Transverse speed of sound, mean nearest-neighbour distance and elastic constant C12 for crystals of four elements

This table holds calculated transverse speed of sound, mean nearest-neighbour distance and elastic constant C12 for 12 crystals of four elements. The method was PBEsol, and the program was the unnamed code.

| crystal | transverse speed of sound (km/s) | mean nearest-neighbour distance (Å) | C12 (GPa) |
|---|---|---|---|
| Ag2HgGeSe4 (I-42m) | 1.502 | 2.483 | 50.1 |
| Mg2ZnCd2Te5 (R3m) | 1.674 | 2.742 | 30.5 |
| Cs2AuPCl6 (P4/mmm) | 1.810 | 2.654 | 31.6 |
| Mg2ZnCdSe4 (P3m1) | 1.920 | 2.530 | 42.1 |
| ZnCu2GeTe4 (I-42m) | 1.990 | 2.556 | 45.0 |
| ZnSnAsP (R3m) | 2.518 | 2.447 | 45.1 |
| Cd2SiSnP4 (I-4) | 2.763 | 2.362 | 55.9 |
| Ca6BiSbN2 (Fm-3m) | 3.430 | 2.611 | 25.9 |
| TiTaCN (P-6m2) | 3.446 | 2.183 | 174.8 |
| Sr2HfTiO6 (P4/mmm) | 4.101 | 2.136 | 128.3 |
| TaMo2CN2 (P-6m2) | 4.689 | 2.181 | 195.8 |
| Zr2NbCN2 (P-3m1) | 4.818 | 2.254 | 151.2 |

Top of the range in mean nearest-neighbour distance: Mg2ZnCd2Te5, 2.742 Å. Bottom: Sr2HfTiO6, 2.136 Å. In most cases, where the elastic constant C12 is higher, the mean nearest-neighbour distance is smaller. Compare TiTaCN and Sr2HfTiO6. TiTaCN has the higher elastic constant C12, 174.8 GPa against 128.3 GPa. Its mean nearest-neighbour distance, 2.183 Å, is still larger than the 2.136 Å of Sr2HfTiO6.